# Computed mean nearest-neighbour distance and density of crystals that contain bismuth

I computed mean nearest-neighbour distance and density for 8 crystals that contain bismuth with WC, using SIESTA. The results are in the table. I took the mean atomic mass from the formula, not from the calculations.

| crystal | mean nearest-neighbour distance (Å) | density (g/cm³) | mean atomic mass (u) |
|---|---|---|---|
| PtBi2 (Pa-3) | 2.80 | 13.08 | 204 |
| Ni3Sn2Bi2 (C2/m) | 2.64 | 10.25 | 119 |
| ScGaBi2O6 (R3) | 2.08 | 8.12 | 63 |
| LiCuBi2O6 (R32) | 1.94 | 7.56 | 58 |
| TiFeRuBiO6 (R3) | 2.01 | 7.37 | 51 |
| LiBiO3 (R-3c) | 1.97 | 7.03 | 53 |
| GeBiSbSe4 (I-4m2) | 2.84 | 6.35 | 103 |
| SrBiAsS6 (P312) | 2.51 | 4.06 | 63 |

The mean nearest-neighbour distance is largest for GeBiSbSe4, with 2.84 Å, and smallest for LiCuBi2O6, with 1.94 Å. Crystals with a higher mean atomic mass mostly have a larger mean nearest-neighbour distance too. One exception: LiCuBi2O6 has a higher mean atomic mass than TiFeRuBiO6, 58 u against 51 u, but its mean nearest-neighbour distance is smaller, 1.94 Å against 2.01 Å.

Whether each of these crystals can be made is open. Calculations of this kind do not answer it, and some crystals are purely theoretical.